Below you'll find net spin moment per atom and work function for 9 films that contain manganese. These are calculated values (LDA, run in GPAW 26.7.0). The structures themselves come from an earlier relaxation with PBE, not with the method used here.

| crystal | crystal structure | film | net moment per atom (μB) | work function (eV) |
|---|---|---|---|---|
| ScMnAu4(010) | C2/m | 3.6 Å | 0.8 | 4.6 |
| MnTe(11-20) | NiAs type | 6.3 Å | 2.0 | 4.8 |
| LaMn2Ge2(101) | I4/mmm | 11.4 Å | 0.9 | 4.7 |
| KMnS2(001) | C2/c | 9.7 Å | 0.6 | 4.7 |
| Mn3CoB4(001) | – | 8 Å, Co at the surface | 0.6 | 5.3 |
| V3Mn2O10(001) | – | 7 Å, Mn at the surface | 0.6 | 5.1 |
| MnB(001) | – | 8 Å, Mn at the surface | 0.7 | 5.1 |
| TiMnSb2(11-20) | P-3m1 | 4.0 Å | 1.1 | 5.1 |
| MnTe2(001) | Pa-3 | 12.8 Å | 1.1 | 4.9 |

There's no clear trend linking the net spin moment per atom to the work function among these crystals.